### Volume per atom and density in a set of crystals that contain scandium

Calculations with PBE, run in VASP, provide the volume per atom and density of the 8 crystals that contain scandium listed below. The mean atomic mass is not a result of the calculations but follows directly from the chemical formula.

| crystal | structure | volume per atom (Å³) | density (g/cm³) | mean atomic mass (u) |
|---|---|---|---|---|
| CaSc2N2 | P-3m1 | 15.9 | 3.3 | 32 |
| ScB2Sb3 | P4mm | 19.5 | 6.1 | 72 |
| Sc3S | P6_3/mmc | 19.2 | 3.6 | 42 |
| Sc2Hf | I4/mmm | 23.6 | 6.3 | 89 |
| ScTa2N3 | P4/mmm | 10.5 | 11.9 | 75 |
| ScC2 | P6_3/mmc | 9.1 | 4.2 | 23 |
| ScAl4 | C2/m | 17.8 | 2.9 | 31 |
| Nd2ScCl2 | Cmmm | 24.5 | 5.5 | 81 |

The volume per atom ranges from 9.1 Å³ for ScC2 to 24.5 Å³ for Nd2ScCl2. A higher mean atomic mass is usually accompanied by a larger volume per atom in this table. Not every pair follows the trend. ScTa2N3, whose mean atomic mass is higher than that of Sc3S (75 u versus 42 u), has a volume per atom of 10.5 Å³, which is smaller than the 19.2 Å³ found for Sc3S.